The table lists the densities of states near the Fermi level of 8 crystals of space group Immm that contain arsenic, which we calculate with PBEsol in VASP 6.6.1. The formula alone gives the mean atomic mass, so this column is not a calculated result.

| crystal | DOS within 0.2 eV of the Fermi level (states/eV per atom) | mean atomic mass (u) |
|---|---|---|
| La5As4P | 0.12 | 103 |
| NiAsS | 0.35 | 55 |
| NiAsSe | 0.41 | 71 |
| GaBSbAs | 0.41 | 69 |
| Al2GaAs3 | 0.47 | 58 |
| GaIn2As2P | 0.53 | 80 |
| NiAsTe | 0.59 | 87 |
| AgPt2AsO4 | 0.75 | 80 |

No clear tendency connects density of states near the Fermi level and mean atomic mass in the table. Going down the group in the series NiAsS 0.35 states/eV per atom, NiAsSe 0.41 states/eV per atom, NiAsTe 0.59 states/eV per atom, the density of states near the Fermi level increases at every step. The density of states near the Fermi level is highest for AgPt2AsO4, at 0.75 states/eV per atom, and lowest for La5As4P, at 0.12 states/eV per atom.